### Crystals of four elements: calculated band gaps

For 6 crystals of four elements we collect here the band gaps, obtained from calculations with B3LYP in the unnamed plane-wave code. Before these calculations, all structures were relaxed with PBEsol. It should be kept in mind that the mean atomic mass follows from the formula alone and is not a computed result.

```json
[
  {"crystal": "Al4GaSbAs4 (R3m)", "mean atomic mass (u)": 59.91, "band gap (eV)": 1.701},
  {"crystal": "Li2VBiO6 (R3)", "mean atomic mass (u)": 36.98, "band gap (eV)": 2.781},
  {"crystal": "K4TiCO6 (C2)", "mean atomic mass (u)": 26.02, "band gap (eV)": 5.606},
  {"crystal": "Al2Ga2InN5 (R3m)", "mean atomic mass (u)": 37.83, "band gap (eV)": 3.059},
  {"crystal": "Ti2Pt2SiGe (P-4m2)", "mean atomic mass (u)": 97.77, "band gap (eV)": 2.073},
  {"crystal": "Li2NbBiO6 (R3)", "mean atomic mass (u)": 41.18, "band gap (eV)": 3.199}
]
```

The band gap spans a range from 1.701 eV for Al4GaSbAs4 to 5.606 eV for K4TiCO6. There is a general tendency for the mean atomic mass to be lower where the band gap is larger. A counterexample is provided by Li2NbBiO6 and Li2VBiO6. With a band gap of 3.199 eV, Li2NbBiO6 lies above Li2VBiO6 at 2.781 eV, but its mean atomic mass, at 41.18 u, is higher than the 36.98 u found for Li2VBiO6. A useful split is between the 3 crystals that contain oxygen and the others. The mean band gap is 3.862 eV for the former and 2.278 eV for the latter.

Calculations of this kind do not tell us whether all of these crystals can be made, and some of them exist only on paper.